### A table of maximum atomic spin moment and density of states near the Fermi level for crystals that contain palladium

The table below lists the maximum atomic spin moment and density of states near the Fermi level of 13 crystals that contain palladium, all calculated with r2SCAN in VASP. The geometries come from an earlier relaxation with PBEsol.

| crystal | max. spin moment of an atom (μB) | DOS within 0.2 eV of the Fermi level (states/eV per atom) |
|---|---|---|
| Fe2Ni4PdPt (Pmmm) | 3.282 | 0.6 |
| Co4PdPt2Ir (P2/m) | 2.076 | 0.8 |
| MnFeNi3Pd3 (Amm2) | 3.899 | 0.5 |
| CoPdPtRu (Pmmm) | 2.181 | 0.9 |
| MnFeCo2Pd4 (Pmm2) | 4.001 | 0.6 |
| Co2Ni2PdPt3 (P4mm) | 2.127 | 0.9 |
| Fe3PdPt3 (R3) | 3.200 | 0.7 |
| FeNi3Pd2 (P4mm) | 3.060 | 1.1 |
| Fe3Co4Pd (Pm) | 2.909 | 0.7 |
| Mn2Co3Pd (P3m1) | 2.311 | 0.9 |
| Co2NiPd (Cmmm) | 2.009 | 0.7 |
| Fe2Pd3Pt3 (P4mm) | 3.500 | 0.7 |
| Fe2Ni5Pd (Pmmm) | 3.201 | 0.6 |

Crystals with a higher density of states near the Fermi level tend to have a smaller maximum atomic spin moment, though there are exceptions. Exceptions exist. For FeNi3Pd2, the density of states near the Fermi level is 1.1 states/eV per atom and the maximum atomic spin moment 3.060 μB, for Co2NiPd they are 0.7 states/eV per atom and 2.009 μB, so the density of states near the Fermi level of FeNi3Pd2 is higher while its maximum atomic spin moment is larger. On average, the maximum atomic spin moment is 3.381 μB for the 8 crystals that contain iron, and 2.141 μB for the others.